## Crystals of space group C2 compared by bulk modulus and shear modulus

For 13 crystals of space group C2, the following table gives the bulk modulus and shear modulus as calculated with PET-OMat-S in UPET.

| crystal | bulk modulus (GPa) | shear modulus (GPa) |
|---|---|---|
| SiGeSn2S8 | 15 | 13.1 |
| SiO2 | 54 | 22.2 |
| Si4Ge6SnPb | 57 | 35.6 |
| Al7Sb4P3 | 61 | 35.2 |
| Ti2GaSeS2 | 69 | 33.7 |
| Ca2ZnCoSi4O12 | 97 | 49.2 |
| Li2AlInW4O16 | 121 | 60.9 |
| Ti3TaSi6Ge2 | 141 | 103.2 |
| Ti2TaVSi6Ge2 | 151 | 109.0 |
| Li2Pd7Pt7 | 172 | 58.7 |
| HfCoNiSi2 | 179 | 79.4 |
| PdPt5Si3 | 191 | 48.2 |
| Cu3Pt7 | 211 | 57.7 |

Of all the crystals in the table, Cu3Pt7 has the highest bulk modulus at 211 GPa, while SiGeSn2S8 has the lowest bulk modulus at 15 GPa. A higher shear modulus mostly goes with a higher bulk modulus here, although the trend is not strict. Li2AlInW4O16 goes against this: its shear modulus is higher than that of PdPt5Si3 (60.9 GPa against 48.2 GPa), yet its bulk modulus is lower (121 GPa against 191 GPa). If we split the table, the 3 crystals that contain platinum come to a mean bulk modulus of 191 GPa, against 94 GPa for all others.